Using VASP with r2SCAN+D3(BJ), we computed the volume per atom and density of 18 elemental crystals, and the table reports the results.

| crystal | structure | volume per atom (Å³) | density (g/cm³) |
|---|---|---|---|
| Se | P3_121 | 27.05 | 4.8 |
| Ti | hcp | 17.28 | 4.6 |
| Na | bcc | 36.09 | 1.1 |
| Sc | fcc | 24.71 | 3.0 |
| Ge | P6/mmm | 18.30 | 6.6 |
| K | fcc | 74.39 | 0.9 |
| Ta | bcc | 17.89 | 16.8 |
| V | bcc | 13.05 | 6.5 |
| Lu | bcc | 29.02 | 10.0 |
| Re | P6_3/mmc | 14.57 | 21.2 |
| Tc | fcc | 14.16 | 11.4 |
| H | Cmcm | 14.25 | 0.1 |
| Pb | fcc | 30.36 | 11.3 |
| Bi | R-3m | 35.51 | 9.8 |
| Ba | fcc | 66.14 | 3.4 |
| Te | P3_121 | 34.34 | 6.2 |
| Al | fcc | 15.59 | 2.9 |
| Sn | bcc | 26.15 | 7.5 |

Sorting the crystals by volume per atom does not bring any clear order into their densities. Density follows directly from two quantities, the mean atomic mass and the volume per atom, as their ratio. If the mass is given in u and the volume in Å³, a factor of 1.6605 converts the result to g/cm³.